For 7 crystals of space group Pm that contain rhodium, density, mean nearest-neighbour distance and formation energy were computed with the unnamed plane-wave code at the PBEsol level and are collected below. No calculation enters the mean atomic mass, which is fixed by the formula.

```
crystal,density (g/cm³),mean atomic mass (u),mean nearest-neighbour distance (Å),formation energy (eV/atom)
Al10Co3PtRh,5.300,49.6,2.44,-0.509
Al10Ni3PtRh,5.229,49.6,2.45,-0.500
Al10Cu3PtRh,5.126,50.6,2.51,-0.286
MnRhB2P2,6.062,40.2,2.07,-0.167
ScRh6Te2C2,9.431,85.6,2.15,-0.028
Fe7Ni3Rh4,9.853,69.9,2.50,-0.004
Co10NiRh5,10.438,72.7,2.46,0.044
```

Formation energies range from −0.509 eV/atom for Al10Co3PtRh to 0.044 eV/atom for Co10NiRh5. In general, formation energy and density rise together in this set. Compared with Al10Co3PtRh, Al10Cu3PtRh has a higher formation energy (−0.286 eV/atom versus −0.509 eV/atom) and yet a lower density (5.126 g/cm³ versus 5.300 g/cm³).

As with any such calculation, the results leave open whether all of these crystals can be made. Several exist only on paper.